**Computed density and volume per atom of elemental crystals**

The following table summarizes calculated density and volume per atom for 7 elemental crystals. The calculations employed r2SCAN+SOC as implemented in VASP.

```
crystal	structure	density (g/cm³)	volume per atom (Å³)
Pb	bcc	11.09	31.0
Gd	bcc	7.86	33.2
Ge	diamond	5.28	22.8
Ge	P6_3/mmc	5.28	22.8
In	bcc	7.14	26.7
Ga	diamond	4.80	24.1
Be	diamond	1.00	15.0
```

The volume per atom generally follows the density, being larger in crystals whose density is higher. One departure from the trend concerns Ge (diamond) and Ga: the density of Ge (diamond) is higher (5.28 g/cm³ versus 4.80 g/cm³), yet its volume per atom (22.8 Å³) is smaller than that of Ga (24.1 Å³).

Dividing the mean atomic mass, in u, by the volume per atom, in Å³, and multiplying by 1.6605 gives the density in g/cm³. The density ranges from 1.00 g/cm³ for Be to 11.09 g/cm³ for Pb.